Listed below are the volume per atom, formation energy, lattice parameter b and lattice parameter c of 6 crystals of space group Cmmm that contain phosphorus. None of the values is taken from experiment: each was calculated with PET-MAD-S 1.6, with UPET 0.3.1 used for the runs.

| crystal | volume per atom (Å³) | formation energy (eV/atom) | b (Å) | c (Å) |
|---|---|---|---|---|
| NbPF | 16.313 | -1.291 | 9.13 | 2.7966 |
| AgPF4 | 14.889 | -1.576 | 7.45 | 3.3040 |
| NbPSe4 | 23.129 | -0.227 | 8.80 | 3.6996 |
| GaIn3P4 | 19.884 | -0.065 | 10.81 | 3.8411 |
| Mo2P3F3 | 20.327 | -0.880 | 9.28 | 4.0689 |
| Y2PF3 | 24.013 | -3.221 | 8.64 | 4.1638 |

As a rule, though not without exceptions, the lattice parameter c is larger for those crystals whose volume per atom is larger. Exceptions do occur. For NbPF, a volume per atom of 16.313 Å³ is found together with a lattice parameter c of 2.7966 Å, and for AgPF4, a volume per atom of 14.889 Å³ together with a lattice parameter c of 3.3040 Å. Thus NbPF has the larger volume per atom, but its lattice parameter c is smaller. Of the crystals listed, Y2PF3 has the largest lattice parameter c (4.1638 Å), while NbPF has the smallest lattice parameter c (2.7966 Å).